### Films that contain carbon: density of states near the Fermi level and mean nearest-neighbour distance

This table covers 10 films that contain carbon. Listed are density of states near the Fermi level and mean nearest-neighbour distance, calculated at the r2SCAN level with the unnamed code.

```
crystal         crystal structure                     film  DOS within 0.2 eV of the Fermi level (states/eV per atom)  mean nearest-neighbour distance (Å)
TaMoCN(11-20)               P-6m2                    9.0 Å                                                      0.484                               2.0615
Ta6CN5(010)                  Amm2                   13.7 Å                                                      0.249                               2.0417
MoSiC2(11-20)                P3m1                    9.3 Å                                                      0.344                               1.8925
ZrTaC2(010)                  C2/m                    6.4 Å                                                      0.507                               2.1298
Ti2BC(010)                 P2_1/m                    9.1 Å                                                      0.465                               1.9855
ZrTi3B2C2(100)                  –   9 Å, Zr at the surface                                                      0.358                               2.0183
Ta3CN2(010)                    Cm                    8.9 Å                                                      0.380                               2.1328
La3Ce2C10(110)                  –  14 Å, Ce at the surface                                                      0.372                               1.7416
TiV2C2(11-20)                   –   7 Å, Ti at the surface                                                      0.628                               1.9611
Si4C(010)                    C2/m                    7.0 Å                                                      0.145                               1.9823
```

Mean nearest-neighbour distance is largest for Ta3CN2(010) (2.1328 Å) and smallest for La3Ce2C10(110) (1.7416 Å). Density of states near the Fermi level does not follow mean nearest-neighbour distance in any clear way across this table.